**Table of formation energy, mean nearest-neighbour distance and minimum optical phonon frequency for crystals of space group C222**

This page collects formation energy, mean nearest-neighbour distance and minimum optical phonon frequency for 8 crystals of space group C222. All values come from SevenNet-l3i5 calculations in SevenNet.

| crystal | formation energy (eV/atom) | mean nearest-neighbour distance (Å) | min. optical phonon at Γ (cm⁻¹) |
|---|---|---|---|
| Al4Ni2Mo3 | -0.0856 | 2.592 | -96.0 |
| Ti3Al4Ni2 | -0.2936 | 2.615 | -99.2 |
| In2AuSn2 | -0.1108 | 2.898 | 25.6 |
| ZnBe2Br6 | -0.9797 | 2.237 | -39.1 |
| Ge5Pb3 | 0.1928 | 2.802 | -26.1 |
| In8CdPt | -0.1389 | 2.827 | 23.4 |
| In8CdNi | -0.0558 | 2.732 | 24.2 |
| In8CdPd | -0.1263 | 2.825 | 23.3 |

Most crystals that have a larger mean nearest-neighbour distance also show a higher minimum optical phonon frequency. The tendency does not hold for Ti3Al4Ni2 and ZnBe2Br6. With 2.615 Å against 2.237 Å, Ti3Al4Ni2 has the larger mean nearest-neighbour distance, yet its minimum optical phonon frequency (-99.2 cm⁻¹) is lower than that of ZnBe2Br6 (-39.1 cm⁻¹). A further case is In8CdPd, which has a larger mean nearest-neighbour distance than In8CdNi (2.825 Å and 2.732 Å) but a minimum optical phonon frequency that is lower than the one for In8CdNi (23.3 cm⁻¹ versus 24.2 cm⁻¹). Each step down the group in In8CdNi 2.732 Å, In8CdPd 2.825 Å, In8CdPt 2.827 Å brings a rise in the mean nearest-neighbour distance. If a row shows a negative frequency, read it as an imaginary one. It means the structure does not hold in this form.